## Crystals that contain oxygen: maximum atomic spin moment and degree of spin polarisation near the Fermi level

Below are maximum atomic spin moment and degree of spin polarisation near the Fermi level for 12 crystals that contain oxygen. Every value comes from PBEsol calculations done in ABINIT 10.8.3.

```
crystal                    max. spin moment of an atom (μB)  degree of spin polarisation (%)
BaCrO3 (cubic perovskite)                               1.8                             99.1
MgCoO3 (cubic perovskite)                               1.8                             77.9
SrCoO3 (cubic perovskite)                               1.8                             74.1
Sr2HfRuO6 (I4/m)                                        1.3                             95.3
CdCo3O4 (Pm-3m)                                         2.6                             93.4
BaSrRu2O6 (Fm-3m)                                       1.0                              7.7
SrRuO3 (cubic perovskite)                               1.0                              6.1
VPb2BiO6 (P4/mmm)                                       0.9                             71.6
VInO3 (R3c)                                             1.7                             96.4
Ba2CoWO6 (Fm-3m)                                        2.6                            100.0
CdNi3O4 (Pm-3m)                                         1.5                             30.4
SrCaRu2O6 (I-42m)                                       1.1                             20.5
```

Sorting by maximum atomic spin moment roughly sorts by degree of spin polarisation near the Fermi level as well, with a larger maximum atomic spin moment usually meaning a higher degree of spin polarisation near the Fermi level. Not every pair follows the tendency. The maximum atomic spin moment of SrCoO3 is larger than that of Sr2HfRuO6 (1.8 μB versus 1.3 μB), while its degree of spin polarisation near the Fermi level of 74.1 % is lower than the 95.3 % of Sr2HfRuO6. Among the 4 crystals that contain cobalt, the mean maximum atomic spin moment comes to 2.2 μB, while the others have a mean of 1.3 μB.